Using GPAW, the density, mean nearest-neighbour distance and band gap were calculated at the RPBE level for 10 crystals that contain strontium, and the values are summarised in the following table.

```
crystal     structure  density (g/cm³)  mean nearest-neighbour distance (Å)  band gap (eV)
NaSrP           P-62m             2.94                               3.0616          1.223
Sr3CaSi8          R32             3.07                               2.6910          0.000
SrSi2       CdI2 type             3.25                               2.7090          0.000
Sr3LaSi8          R32             3.62                               2.6991          0.000
BaSrTi2O6       Fm-3m             5.31                               2.1785          1.775
BaSrTiSnO6      F-43m             5.87                               2.1919          2.712
Sr2HfSnO6      P4/mmm             6.54                               2.2431          2.270
SrPd2As2       I4/mmm             7.07                               2.7658          0.000
SrHfO3            R3m             7.08                               2.2253          3.796
SrAuAs       P6_3/mmc             7.50                               2.9073          0.000
```

In general, the mean nearest-neighbour distance tends to be smaller where the band gap is larger. NaSrP and Sr3CaSi8 depart from this pattern: with 1.223 eV against 0.000 eV, NaSrP has the larger band gap, yet its mean nearest-neighbour distance of 3.0616 Å is larger than the 2.6910 Å found for Sr3CaSi8. Of the crystals considered, NaSrP has the largest mean nearest-neighbour distance, at 3.0616 Å, whereas BaSrTi2O6, at 2.1785 Å, has the smallest. The densities reported here are likely to be slightly low, since RPBE usually gives volumes slightly larger than measured.